We calculated the longitudinal speed of sound, bulk modulus and isotopically pure lattice thermal conductivity at 300 K of 9 crystals that contain antimony with PBEsol, using VASP, and collect the results here.

| crystal | structure | longitudinal speed of sound (km/s) | bulk modulus (GPa) | lattice thermal conductivity at 300 K, single isotopes (W/(m K)) |
|---|---|---|---|---|
| B4Sb3P | P-43m | 6.60 | 118.5 | 226.69 |
| Al2InSbP2 | I-4m2 | 5.37 | 67.3 | 24.03 |
| AlInSbP | Pmm2 | 4.67 | 59.7 | 17.99 |
| GaSb | R-3m | 3.99 | 49.8 | 17.80 |
| Ga3InSb2As2 | P3m1 | 4.18 | 55.7 | 14.62 |
| InAlSb2 | P3m1 | 3.99 | 47.8 | 11.70 |
| AlIn2SbAs2 | Cm | 4.19 | 54.6 | 10.84 |
| GaIn3Sb4 | Pmm2 | 3.60 | 44.5 | 9.37 |
| In5Sb3As2 | Imm2 | 3.69 | 47.1 | 9.09 |

The bulk modulus is highest for B4Sb3P, with 118.5 GPa, and lowest for GaIn3Sb4, with 44.5 GPa. The bulk modulus and the longitudinal speed of sound tend to move in the same direction here, so crystals with a higher bulk modulus generally have a higher longitudinal speed of sound. The trend does not hold for Ga3InSb2As2 and AlIn2SbAs2. With 55.7 GPa against 54.6 GPa, Ga3InSb2As2 has the higher bulk modulus, and still its longitudinal speed of sound, at 4.18 km/s, is lower than that of AlIn2SbAs2, at 4.19 km/s. Crystals that contain phosphorus, 3 in this table, average 81.8 GPa in bulk modulus, while the others average 49.9 GPa.